The table holds calculated maximum zone-centre phonon frequency without LO shift, mean nearest-neighbour distance and formation energy for 12 crystals that contain iodine. The method was PBE, and the program was SIESTA.

| crystal | structure | max. phonon at Γ, no LO shift (cm⁻¹) | mean nearest-neighbour distance (Å) | formation energy (eV/atom) |
|---|---|---|---|---|
| Li3AuI4 | I4/mmm | 175.92 | 3.016 | -1.00 |
| TlIO4 | F-43m | 741.15 | 2.127 | 0.02 |
| AgI | zinc blende | 99.25 | 2.904 | -0.38 |
| BaSrPI | R3m | 215.26 | 3.221 | -1.66 |
| CsCuI3 | P6_3/mmc | 133.92 | 3.078 | -0.94 |
| BaSrIN | R3m | 336.82 | 2.928 | -1.38 |
| La2Ir2I | P6_3/mmc | 209.49 | 2.981 | -1.03 |
| LiAg3I4 | C2/m | 199.92 | 3.070 | -0.62 |
| Rb5ICl4 | P4/mmm | 164.01 | 3.381 | -1.98 |
| Cs3Rb2I3Br2 | I4/mmm | 92.28 | 3.611 | -2.02 |
| RbI | CsCl type | 56.08 | 3.894 | -1.79 |
| K5ICl4 | P4/mmm | 190.29 | 3.243 | -1.94 |

As a rule, the formation energy is lower in the crystals whose mean nearest-neighbour distance is larger. The rule is not strict. Not every pair follows the trend. Take CsCuI3 and BaSrIN, with a mean nearest-neighbour distance of 3.078 Å and 2.928 Å. The formation energy values are -0.94 eV/atom and -1.38 eV/atom. So the formation energy of CsCuI3 is higher, against the trend. Compare AgI with BaSrIN. The mean nearest-neighbour distance is almost equal, 2.904 Å and 2.928 Å. But the formation energy is -0.38 eV/atom for AgI and -1.38 eV/atom for BaSrIN. Of all the crystals, TlIO4 has the highest formation energy. It is 0.02 eV/atom. At the other end stands Cs3Rb2I3Br2, with -2.02 eV/atom. Now group the crystals. Those that contain rubidium number 3. Their formation energy averages -1.93 eV/atom, against -0.99 eV/atom for the others.